### Elastic constant C33, density, volume per atom and Young's modulus of crystals that contain cobalt

Each of the 6 crystals that contain cobalt in the table has its elastic constant C33, density, volume per atom and Young's modulus listed, as calculated with LDA in SIESTA.

| crystal | structure | C33 (GPa) | density (g/cm³) | volume per atom (Å³) | Young's modulus (GPa) |
|---|---|---|---|---|---|
| CdCoO2 | P-4m2 | 118.08 | 6.56 | 12.9 | 34.2 |
| Al5Co | R-3c | 170.97 | 3.88 | 13.8 | 69.6 |
| TaCo6W | P-6m2 | 600.32 | 13.48 | 11.1 | 405.7 |
| Al3Co2 | P-3m1 | 324.05 | 5.09 | 13.0 | 223.4 |
| FeCoTe2 | P-4m2 | 65.98 | 7.63 | 20.1 | 73.8 |
| CoSn | P6/mmm | 313.66 | 9.15 | 16.1 | 213.1 |

TaCo6W tops the table in elastic constant C33 with 600.32 GPa, while FeCoTe2 comes last with 65.98 GPa. There is a tendency for the elastic constant C33 to be higher in crystals whose Young's modulus is higher. An exception appears with FeCoTe2 (Young's modulus 73.8 GPa, elastic constant C33 65.98 GPa) and CdCoO2 (Young's modulus 34.2 GPa, elastic constant C33 118.08 GPa): the crystal with the higher Young's modulus, FeCoTe2, has the lower elastic constant C33.

As is usual for LDA, the volumes are likely slightly too small and the densities slightly too high.